Elastic constant C12, density and Debye temperature across crystals of four elements

Below you'll find elastic constant C12, density and Debye temperature for 10 crystals of four elements. These are calculated values (PET-OMat-S, run in UPET).

| crystal | C12 (GPa) | density (g/cm³) | elastic Debye temperature (K) |
|---|---|---|---|
| VZnCu2S4 (I-4) | 67 | 4.105 | 301.8 |
| Al2Ga2InSb5 (R3m) | 26 | 4.854 | 236.0 |
| CaZnCd2O4 (P3m1) | 76 | 5.074 | 265.3 |
| Ni2PdRu2Si10 (R3m) | 122 | 5.330 | 301.5 |
| Ti2NbCN2 (I4/mmm) | 200 | 6.136 | 760.8 |
| YCoIrSi2 (I-4m2) | 108 | 8.372 | 444.4 |
| Ni3Pt2Si3Ge2 (P3m1) | 107 | 8.521 | 168.0 |
| ZrHf2Ti2N5 (R3m) | 148 | 9.304 | 587.1 |
| ZrHfMoN3 (P3m1) | 205 | 9.970 | 446.6 |
| Hf3V2CN4 (R3m) | 149 | 10.876 | 533.8 |

Going up in elastic constant C12, the density mostly goes up as well: a higher elastic constant C12 tends to come with a higher density. One exception is Ni2PdRu2Si10 compared with Ni3Pt2Si3Ge2: the elastic constant C12 of Ni2PdRu2Si10 is higher (122 GPa against 107 GPa), but its density is lower, at 5.330 g/cm³ against 8.521 g/cm³. For the 3 crystals that contain hafnium, the mean density is 10.050 g/cm³. For all the others it is 6.056 g/cm³.